**Calculated density and maximum zone-centre phonon frequency without LO shift of crystals that contain silver**

This table holds calculated density and maximum zone-centre phonon frequency without LO shift for 16 crystals that contain silver. I ran the calculations in CP2K 2026.2 at the LDA level. The column with the mean atomic mass is taken from the formula, not from the calculations.

| crystal | mean atomic mass (u) | density (g/cm³) | max. phonon at Γ, no LO shift (cm⁻¹) |
|---|---|---|---|
| ZnCuAgGeS4 (I-4) | 54.71 | 4.8 | 369.01 |
| ZnCuAgSnS4 (I-4) | 60.47 | 5.0 | 335.94 |
| InAgS2 (P3m1) | 71.70 | 5.1 | 326.87 |
| InAgAsCl (P3m1) | 83.27 | 5.2 | 244.47 |
| InAgSe2 (P3m1) | 95.16 | 5.9 | 221.58 |
| InAgSe2 (I-42d) | 95.16 | 5.9 | 211.39 |
| LaAgO2 (R-3m) | 69.69 | 6.2 | 605.61 |
| CrAgTeSe (R3m) | 91.61 | 6.9 | 259.60 |
| AlAg (P-3m1) | 67.43 | 7.0 | 335.77 |
| AgInTe2 (P-42_1m) | 119.47 | 7.2 | 150.88 |
| AgSn4 (P-6m2) | 116.54 | 8.1 | 129.87 |
| Cu2AgSn (P-6m2) | 88.42 | 8.7 | 277.99 |
| Ag2Sn (antifluorite) | 111.48 | 8.7 | 159.77 |
| ZrAg (P4/nmm) | 99.55 | 8.7 | 217.87 |
| NiAg3 (P4/mmm) | 95.58 | 10.8 | 232.94 |
| Ag3Hg (Cu3Au type) | 131.05 | 12.7 | 162.17 |

The density of Ag3Hg, 12.7 g/cm³, is the highest in the table, and that of ZnCuAgGeS4, 4.8 g/cm³, is the lowest. In most pairs of crystals, the one with the higher density also has the higher mean atomic mass. I note NiAg3 and AgInTe2 as one departure from the rule. The density of NiAg3 (10.8 g/cm³) is higher than that of AgInTe2 (7.2 g/cm³), and still its mean atomic mass, 95.58 u, is lower than 119.47 u. I find AgInTe2 to be less dense than NiAg3 despite its heavier atoms. Each atom occupies more space (27.605 Å³ against 14.678 Å³), and that accounts for the difference. Calculations of this kind do not show whether all of these crystals can be made, and some of them exist only on paper.